The table lists the birefringence, static permittivity, band gap and effective electron mass of 8 crystals that contain fluorine, calculated with r2SCAN in the unnamed code.

| crystal | structure | birefringence, extraordinary less ordinary index | static relative permittivity | band gap (eV) | electron mass (mₑ) |
|---|---|---|---|---|---|
| BaYSe2F | P4/mmm | -0.317 | 26.5 | 2.0 | 0.348 |
| La2HS2F | P-6m2 | -0.027 | 17.1 | 2.4 | 0.480 |
| La2HSeSF | P3m1 | -0.005 | 16.7 | 2.3 | 0.457 |
| BaCa3Cl4F4 | I4mm | -0.027 | 13.0 | 6.1 | 0.637 |
| KSrCO3F | P-6m2 | -0.108 | 11.2 | 4.7 | 0.613 |
| HfZnF6 | R-3 | 0.009 | 7.0 | 6.9 | 0.573 |
| Cs2SnF6 | Fm-3m | 0.000 | 5.8 | 6.8 | 0.687 |
| Cs2PtF6 | Fm-3m | 0.000 | 4.9 | 3.3 | 2.656 |

The band gap ranges from 2.0 eV for BaYSe2F to 6.9 eV for HfZnF6. A larger band gap generally goes with a lower static permittivity. An exception: BaCa3Cl4F4, with a larger band gap than Cs2PtF6 (6.1 eV against 3.3 eV), has a static permittivity of 13.0, which is higher than the 4.9 of Cs2PtF6.

Calculations of this kind do not show whether all of these crystals can be made. Some of them exist only on paper.